# Data for silicon vacancies in crystals that contain oxygen: maximum gap near the Fermi level and maximum atomic spin moment

Listed here are the maximum gap near the Fermi level and maximum atomic spin moment of 7 silicon vacancies in crystals that contain oxygen, each value calculated with PBE in SIESTA. All calculations start from structures that I relaxed earlier with PBEsol.

| crystal | crystal structure | defect | max. gap near the Fermi level (eV) | max. spin moment of an atom (μB) |
|---|---|---|---|---|
| Si2N2O | Cmc2_1 | Si vacancy, cell of 29 atoms | 4.632 | 0.89 |
| SiO2 | C2 | Si vacancy (site 1 of 2), cell of 35 atoms | 3.368 | 0.68 |
| ZrSi3O8 | P3 | Si vacancy (site 3 of 3), cell of 35 atoms | 3.124 | 0.63 |
| Si3GeO8 | P-4 | Si vacancy (site 1 of 2), cell of 23 atoms | 2.790 | 0.89 |
| HfSiO4 | Cmmm | Si vacancy, cell of 23 atoms | 2.565 | 0.52 |
| ZnCdSi2O6 | R3 | Si vacancy (site 2 of 2), cell of 39 atoms | 2.558 | 0.48 |
| SnSiO4 | P-42_1m | Si vacancy, cell of 23 atoms | 1.971 | 0.59 |

In most pairs of crystals, the one with the larger maximum atomic spin moment also has the larger maximum gap near the Fermi level. One deviation concerns the Si vacancy in Si3GeO8 and the Si vacancy in SiO2: with 0.89 μB against 0.68 μB, the Si vacancy in Si3GeO8 has the larger maximum atomic spin moment, yet its maximum gap near the Fermi level, 2.790 eV, is smaller than the 3.368 eV of the Si vacancy in SiO2.